Let us work through a set of 12 crystals that contain arsenic. Their formation energy and elastic constant C44 were calculated with UPET at the PET-MAD-S 1.6 level and are listed below.

```
crystal               formation energy (eV/atom)  C44 (GPa)
AlGa2In3As3N3 (P3m1)                       −0.18      34.11
In5Sb3AsP (R3m)                            −0.25      19.70
GaIn6Sb2As5 (R3m)                          −0.31      21.77
In6SbAs3P2 (P3m1)                          −0.32      21.61
Al3Sb2As (P3m1)                            −0.34      28.80
Al4SbAs3 (P-43m)                           −0.49      47.77
K2LiAs (P6_3/mmc)                          −0.56      13.91
K3Li3AsP (R3m)                             −0.58      10.00
TiAs (rock salt)                           −0.99      51.42
Ca2As (I4/mmm)                             −1.12      31.70
K4AsF (R-3m)                               −1.16      14.97
Ca3AsI3 (Pm-3m)                            −1.78      15.00
```

If we sort the crystals by elastic constant C44, the formation energy values come out in no recognisable order. Splitting the table helps here. The 4 crystals that contain indium average −0.27 eV/atom in formation energy, while the rest average −0.88 eV/atom.